The table lists the mean nearest-neighbour distance and density of 9 crystals of space group Cmcm, as calculated with PET-OMat-S in UPET 0.3.1. The mean atomic mass is not a calculated result but follows from the formula.

```
crystal  mean atomic mass (u)  mean nearest-neighbour distance (Å)  density (g/cm³)
V2B3                     26.9                                 1.95            5.342
Al2GaN3                  27.6                                 1.90            4.385
BaSi6                    43.7                                 2.54            3.572
Sb3N5                    54.4                                 2.08            6.403
ZrSi                     59.7                                 2.60            5.593
ZrCu                     77.4                                 2.67            7.341
LiSb2                    83.5                                 3.02            5.614
Au2SiP2                  96.8                                 2.31            8.030
AuPd2                   136.6                                 2.82           14.047
```

The mean nearest-neighbour distance of LiSb2, 3.02 Å, is the largest value in the table. At the other end, 1.90 Å is obtained for Al2GaN3. A tendency can be seen for the mean atomic mass to be higher in crystals whose mean nearest-neighbour distance is larger. ZrSi and Au2SiP2 go against this. Although the mean nearest-neighbour distance of ZrSi (2.60 Å) is larger than that of Au2SiP2 (2.31 Å), a lower mean atomic mass is obtained for ZrSi: 59.7 u against 96.8 u.